### Calculated volume per atom, density and formation energy for crystals that contain germanium

For 8 crystals that contain germanium, volume per atom, density and formation energy were calculated with HSE06 in the unnamed plane-wave code and are given in the table. Unlike the other columns, the mean atomic mass followed directly from the formula.

```
crystal	structure	mean atomic mass (u)	volume per atom (Å³)	density (g/cm³)	formation energy (eV/atom)
V2Co4Si3Ge	Amm2	49.45	12.89	6.370	-0.18
MoGe2	I4/mmm	80.40	14.84	8.998	-0.18
PdIrGe2	Pmc2_1	110.97	15.68	11.751	-0.56
Os3Ge	P6_3/mmc	160.83	14.02	19.053	0.55
CdGeP2	I-42d	61.75	22.49	4.558	-0.17
AlGa3GeSb2Te	Cm	84.99	27.96	5.048	-0.25
W4SiGe7	Imm2	105.99	14.74	11.938	0.01
ZnCu2GeTe4	I-42m	96.94	27.51	5.852	-0.31
```

At the top of the range in volume per atom stood AlGa3GeSb2Te with 27.96 Å³, and at the bottom V2Co4Si3Ge with 12.89 Å³. Where the density was higher, the volume per atom was mostly smaller. PdIrGe2 and V2Co4Si3Ge did not fit the tendency. PdIrGe2 had the higher density, 11.751 g/cm³ against 6.370 g/cm³, and still the larger volume per atom, 15.68 Å³ against 12.89 Å³. Although the volume per atom of PdIrGe2 was larger than that of V2Co4Si3Ge, PdIrGe2 was the denser of the two, because its atoms were heavier on average (110.97 u against 49.45 u). Since density is the mean atomic mass divided by the volume per atom, this accounts for the difference.